Calculated band gap and formation energy of crystals that contain oxygen

What follows is a table of band gap and formation energy for 13 crystals that contain oxygen, computed with GPAW 26.7.0 at the PBEsol level. The column with the mean atomic mass is taken from the formula of each crystal rather than from the calculations.

| crystal | structure | band gap (eV) | formation energy (eV/atom) | mean atomic mass (u) |
|---|---|---|---|---|
| W3MoO12 | Amm2 | 0.3 | -2.13 | 52 |
| HfPbO3 | I4/m | 2.2 | -2.48 | 87 |
| ZrHf2NbO8 | Pmm2 | 0.0 | -3.25 | 56 |
| SrMnO3 | I4/mcm | 0.5 | -2.32 | 38 |
| BaSr2TiWO8 | R3m | 3.4 | -2.84 | 52 |
| Cd2SiO4 | Pbam | 1.0 | -1.71 | 45 |
| CaW6O18 | P6/mmm | 0.0 | -2.26 | 57 |
| TiNbV2O8 | Cmmm | 0.0 | -2.63 | 31 |
| Cs2SiPbO4 | P-3m1 | 0.0 | -1.09 | 71 |
| SrO2 | Cmcm | 2.6 | -1.94 | 40 |
| Hf3NbO8 | Amm2 | 0.0 | -3.23 | 63 |
| Fe2O3 | R-3c | 0.0 | -1.25 | 32 |
| CsNaH2O2 | Pm | 2.6 | -1.28 | 32 |

No clear trend connects the formation energy with the mean atomic mass here. The formation energy ranges from -3.25 eV/atom for ZrHf2NbO8 up to -1.09 eV/atom for Cs2SiPbO4. With PBEsol, calculated band gaps tend to come out smaller than the measured values.